For 14 aluminium vacancies in crystals that contain phosphorus, the table gives the outward shift of the neighbours, defect formation energy and maximum shift of a host atom. The values come from calculations with PET-OMat-S, carried out in UPET 0.3.1.

| crystal | crystal structure | defect | mean outward shift of neighbours (Å) | defect formation energy (eV) | max. shift of a host atom (Å) |
|---|---|---|---|---|---|
| Al8AsP7 | Pmm2 | Al vacancy (site 5 of 6), cell of 31 atoms | 0.37 | 4.102 | 0.869 |
| Al4PN3 | P3m1 | Al vacancy (site 3 of 4), cell of 31 atoms | 0.17 | 4.948 | 0.239 |
| AlGaInP3 | P3m1 | Al vacancy (site 2 of 2), cell of 35 atoms | -0.01 | 4.761 | 0.142 |
| Al2GaInP4 | R3m | Al vacancy (site 2 of 2), cell of 31 atoms | -0.02 | 4.718 | 0.178 |
| Al6InAs2P5 | Imm2 | Al vacancy (site 2 of 6), cell of 27 atoms | -0.03 | 4.747 | 0.115 |
| AlGa2P3 | P3m1 | Al vacancy, cell of 23 atoms | -0.04 | 4.746 | 0.177 |
| AlP | zinc blende | Al vacancy, cell of 53 atoms | -0.04 | 3.862 | 0.044 |
| Al4AsP3 | P-43m | Al vacancy, cell of 31 atoms | -0.08 | 4.938 | 0.233 |
| Al4InAs2P3 | R3m | Al vacancy (site 1 of 4), cell of 39 atoms | -0.13 | 3.809 | 0.353 |
| Al5As4P | I-4 | Al vacancy (next to 4 As), cell of 29 atoms | -0.13 | 4.148 | 0.135 |
| Al2AsP | R3m | Al vacancy (next to 3 As and 1 P), cell of 27 atoms | -0.16 | 4.179 | 0.206 |
| Al8As5P3 | R3m | Al vacancy (site 8 of 8), cell of 47 atoms | -0.19 | 3.803 | 0.267 |
| Al3GaAs3P | Pm | Al vacancy (next to 4 As), cell of 31 atoms | -0.20 | 3.825 | 0.237 |
| Al4In2P5N | Cm | Al vacancy (site 3 of 4), cell of 23 atoms | -0.63 | 2.734 | 2.050 |

Where the defect formation energy is higher, the outward shift of the neighbours is usually larger too. The Al vacancy in Al4AsP3 and the Al vacancy in Al8AsP7 form an exception. The defect formation energy of the Al vacancy in Al4AsP3 (4.938 eV) is higher than that of the Al vacancy in Al8AsP7 (4.102 eV). Even so, the outward shift of the neighbours of the Al vacancy in Al4AsP3 (-0.08 Å) is smaller than that of the Al vacancy in Al8AsP7 (0.37 Å). The Al vacancy in Al8AsP7 and the Al vacancy in Al5As4P match closely in defect formation energy, at 4.102 eV and 4.148 eV respectively. Their outward shifts of the neighbours, 0.37 Å and -0.13 Å, do not. The defect formation energy ranges from 2.734 eV for the Al vacancy in Al4In2P5N to 4.948 eV for the Al vacancy in Al4PN3. The defects are taken as neutral. Any atom added or removed is exchanged with its pure element.